We calculated elastic constant C44, Fermi velocity and bulk modulus for 9 crystals that contain silver with PBE, running SIESTA. The values follow. Mean atomic mass needs no calculation and is derived from the formula.

<table>
<tr><th>crystal</th><th>structure</th><th>mean atomic mass (u)</th><th>C44 (GPa)</th><th>mean Fermi velocity (×10⁵ m/s)</th><th>bulk modulus (GPa)</th></tr>
<tr><td>Li2Ag</td><td>R3m</td><td>41</td><td>9.3</td><td>8.88</td><td>33</td></tr>
<tr><td>CaLiAlAg</td><td>F-43m</td><td>45</td><td>12.9</td><td>4.68</td><td>42</td></tr>
<tr><td>LaAg</td><td>CsCl type</td><td>123</td><td>28.5</td><td>4.46</td><td>58</td></tr>
<tr><td>MgAg</td><td>CsCl type</td><td>66</td><td>54.1</td><td>12.95</td><td>65</td></tr>
<tr><td>Al3Ag</td><td>Cu3Au type</td><td>47</td><td>12.3</td><td>13.00</td><td>81</td></tr>
<tr><td>CdAg</td><td>CsCl type</td><td>110</td><td>62.6</td><td>14.72</td><td>98</td></tr>
<tr><td>HfAg3</td><td>Cu3Au type</td><td>126</td><td>42.0</td><td>3.33</td><td>107</td></tr>
<tr><td>Zn2AgAu</td><td>Heusler</td><td>109</td><td>69.3</td><td>14.59</td><td>127</td></tr>
<tr><td>TaAgRu2</td><td>Heusler</td><td>123</td><td>126.7</td><td>2.84</td><td>232</td></tr>
</table>

- Bulk modulus and elastic constant C44 tend to rise together in this table.
- An exception is Al3Ag. Its bulk modulus, 81 GPa, is higher than that of LaAg, 58 GPa, but its elastic constant C44, 12.3 GPa, is lower than the 28.5 GPa of LaAg.
- Bulk modulus ranges from 33 GPa for Li2Ag to 232 GPa for TaAgRu2.